The table lists shear modulus, mean nearest-neighbour distance and transverse speed of sound for 11 crystals that contain hydrogen, all calculated with PBE in VASP.

| crystal | structure | shear modulus (GPa) | mean nearest-neighbour distance (Å) | transverse speed of sound (km/s) |
|---|---|---|---|---|
| MoH2 | fluorite | 92.67 | 1.91 | 3.496 |
| LiH | rock salt | 43.15 | 2.00 | 7.227 |
| LuH2 | fluorite | 63.08 | 2.17 | 2.604 |
| LuHS | P4/nmm | 60.26 | 2.44 | 2.755 |
| CeCuSnH | P-3m1 | 46.40 | 2.19 | 2.489 |
| HfH2 | I4/mmm | 35.25 | 2.05 | 1.752 |
| Ca2RuH6 | Fm-3m | 41.15 | 1.90 | 3.527 |
| NaLiSiH6 | F-43m | 20.71 | 1.74 | 4.135 |
| LuHO2 | Pmn2_1 | 63.09 | 1.47 | 2.860 |
| CsRbH2 | R-3m | 7.55 | 3.09 | 1.585 |
| TiNbH4 | P4/mmm | 55.67 | 1.94 | 3.251 |

Range of mean nearest-neighbour distance: from 1.47 Å for LuHO2 up to 3.09 Å for CsRbH2. Most crystals with a larger mean nearest-neighbour distance have a lower transverse speed of sound, but the trend is not strict. Compare LiH with LuHO2: LiH has the larger mean nearest-neighbour distance (2.00 Å against 1.47 Å) but the higher transverse speed of sound (7.227 km/s against 2.860 km/s).